Runs in MACE 0.3.16 with MACE-MPA-0 gave the mean nearest-neighbour distance and surface energy of the 10 films that contain nickel listed in the table.

```
crystal,crystal structure,film,mean nearest-neighbour distance (Å),surface energy (J/m²)
Ni3Sn3Bi(010),Cm,4.1 Å,2.54,0.75
Ni3S2(10-11),R32,12.2 Å,2.22,0.74
InNi3(0001),P6_3/mmc,4.2 Å,2.50,1.31
Co2NiCu2(001),Immm,18.6 Å,2.48,2.79
Al4Ni(110),I4/m,8.6 Å,2.47,0.54
MnNiSb(110),half-Heusler,6.2 Å,2.52,1.11
TiNiSi(100),P4/nmm,9.0 Å,2.40,2.35
AlNi3(311),Cu3Au type,4.2 Å,2.41,2.36
NiAs2(010),Pnnm,11.5 Å,2.35,0.71
VNi2(100),Immm,6.2 Å,2.42,2.57
```

The mean nearest-neighbour distance ranged from 2.22 Å for Ni3S2(10-11) up to 2.54 Å for Ni3Sn3Bi(010). The surface energy and the mean nearest-neighbour distance did not follow each other in any clear way here.